Computed ionisation energy and band gap for films that contain antimony

For 9 films that contain antimony, we calculated the ionisation energy and band gap with AM05, using SIESTA 5.4.2. The results are collected in the table below. The crystal structures had been relaxed with PBE before these calculations.

| crystal | crystal structure | film | ionisation energy (eV) | band gap (eV) |
|---|---|---|---|---|
| Ga5SbAs4(11-20) | R3m | 4.1 Å | 5.0 | 1.506 |
| Al4SbAs2P(11-20) | R3m | 8.2 Å | 5.0 | 0.939 |
| Ga3B2SbAs4(11-20) | R3m | 7.7 Å | 4.8 | 0.919 |
| Ga3SbAs2(11-20) | P3m1 | 4.2 Å | 5.0 | 1.414 |
| AlGaSbAs(11-20) | R3m | 4.2 Å | 5.1 | 1.617 |
| GaInSb2(11-20) | R3m | 9.1 Å | 4.5 | 0.724 |
| Ga2InSbAs2(11-20) | P3m1 | 8.6 Å | 4.7 | 0.985 |
| Al2Ga3Sb5(11-20) | R3m | 8.8 Å | 4.5 | 0.785 |
| Al2InSb3(11-20) | P3m1 | 9.0 Å | 4.6 | 0.887 |

Crystals with a larger band gap mostly show a higher ionisation energy too, although not every pair need follow this. One departure concerns Ga2InSbAs2(11-20) and Al4SbAs2P(11-20). With 0.985 eV, Ga2InSbAs2(11-20) has a larger band gap than Al4SbAs2P(11-20) with 0.939 eV, but its ionisation energy is lower: 4.7 eV compared with 5.0 eV.